For 10 crystals of space group I4/mmm, the maximum lasting d-shell moment, quasiparticle mass enhancement and Sommerfeld coefficient were computed with PBEsol+DMFT in w2dynamics. The table shows them. The geometries come from a prior relaxation with PBEsol. The DMFT results are for the paramagnetic state at 600 K.

```
crystal     max. lasting moment of a d shell (μB)  mass enhancement  Sommerfeld coefficient γ (mJ/(K²·mol of atoms))
Hf8Cr                                        0.81               1.2                                             4.38
InNi4Sn2Sb                                   0.08               1.2                                             1.81
VAl3                                         0.17               1.3                                             0.79
Ti8Cr                                        0.34               1.3                                             5.73
InCo4Sn2Sb                                   0.20               1.4                                             2.54
FeSiGe                                       0.25               1.4                                             1.19
YFe2Ge2                                      0.62               1.7                                             4.13
Nd2CuO4                                      0.17               1.7                                             0.43
Y2CuO4                                       0.23               2.0                                             0.52
FeP                                          1.06               2.3                                            11.16
```

- As a tendency, a larger maximum lasting d-shell moment goes with a larger Sommerfeld coefficient.
- Compare Y2CuO4 with InNi4Sn2Sb: maximum lasting d-shell moment 0.23 μB against 0.08 μB, Sommerfeld coefficient 0.52 mJ/(K²·mol of atoms) against 1.81 mJ/(K²·mol of atoms). The maximum lasting d-shell moment of Y2CuO4 is larger, and still its Sommerfeld coefficient is smaller.
- FeSiGe is another exception. Its maximum lasting d-shell moment is larger than that of InCo4Sn2Sb (0.25 μB against 0.20 μB), yet its Sommerfeld coefficient is smaller (1.19 mJ/(K²·mol of atoms) against 2.54 mJ/(K²·mol of atoms)).
- The mean maximum lasting d-shell moment is 0.64 μB for the 3 crystals that contain iron and 0.29 μB for the remainder.
- The maximum lasting d-shell moment ranges from 0.08 μB for InNi4Sn2Sb to 1.06 μB for FeP.